## Crystals of three elements: calculated minimum optical phonon frequency, maximum zone-centre phonon frequency without LO shift and shear modulus

The minimum optical phonon frequency, maximum zone-centre phonon frequency without LO shift and shear modulus given here for 15 crystals of three elements were obtained by calculation, with r2SCAN+D3(BJ) as the method and VASP as the code.

| crystal | min. optical phonon at Γ (cm⁻¹) | max. phonon at Γ, no LO shift (cm⁻¹) | shear modulus (GPa) |
|---|---|---|---|
| Mg2AsCl (P3m1) | 79 | 353.5 | 13 |
| Al2TeSe (P6_3mc) | 18 | 451.3 | 17 |
| GaInS2 (P-6m2) | 26 | 347.5 | 19 |
| BiSbTe3 (R3m) | 43 | 164.9 | 20 |
| Sb4TeSe5 (Cm) | 40 | 206.2 | 21 |
| SiGeS4 (I4_1/a) | 45 | 596.0 | 21 |
| Be2AsI (P3m1) | 57 | 621.6 | 22 |
| BiSbSe3 (R3m) | 46 | 199.8 | 22 |
| GaInS2 (R3m) | 68 | 335.1 | 23 |
| GeSeS (P3m1) | 152 | 368.4 | 25 |
| In3Sb2P (Imm2) | 44 | 308.9 | 26 |
| In3As2P (Imm2) | 55 | 315.6 | 31 |
| Al2SbAs (P-4m2) | 86 | 370.9 | 38 |
| Al4PN3 (P-43m) | 253 | 592.2 | 96 |
| InBN2 (P-4m2) | 250 | 899.6 | 116 |

Comparing the columns shows that a higher minimum optical phonon frequency mostly accompanies a higher shear modulus, even if the pattern has exceptions. The tendency does not hold for In3Sb2P and Mg2AsCl. Here the crystal with the higher shear modulus is In3Sb2P (26 GPa against 13 GPa), but the minimum optical phonon frequency of In3Sb2P (44 cm⁻¹) is lower than that of Mg2AsCl (79 cm⁻¹). Among all entries, InBN2 shows the highest shear modulus and Mg2AsCl the lowest shear modulus, with values of 116 GPa and 13 GPa respectively.